What follows are the calculated volume per atom and density of 12 crystals of space group P6_3/mmc. The method was PET-OMat-S, and the program was UPET. No calculation was needed for the mean atomic mass. The chemical formula fixes it.

```
crystal   volume per atom (Å³)  density (g/cm³)  mean atomic mass (u)
CsTiCl3                  28.89            3.301                 57.43
Ti3Sb                    17.85            6.171                 66.34
Nb2GaCo3                 13.34            8.972                 72.06
InAuO2                   15.40            9.268                 85.95
NiPtSi                   12.83           12.162                 93.95
ScSb                     31.68            4.369                 83.36
Nb2Al3Ni                 15.01            6.001                 54.24
Ir2CS                    13.24           13.434                107.13
LiVF3                    17.17            2.222                 22.98
TiAg3                    17.62            8.755                 92.87
ZrPt3                    16.56           16.954                169.12
SrZrSe3                  27.80            4.967                 83.15
```

Look down the table, and a pattern appears. A higher density generally goes with a higher mean atomic mass. The tendency does not hold for Ti3Sb and ScSb. Of the two, Ti3Sb has the higher density, at 6.171 g/cm³ compared with 4.369 g/cm³. But its mean atomic mass of 66.34 u is lower than the 83.36 u of ScSb. One might expect ScSb to be denser, since its atoms weigh more. It is not. Its atoms occupy 31.68 Å³ each, compared with 17.85 Å³ in Ti3Sb. That larger volume is the whole explanation.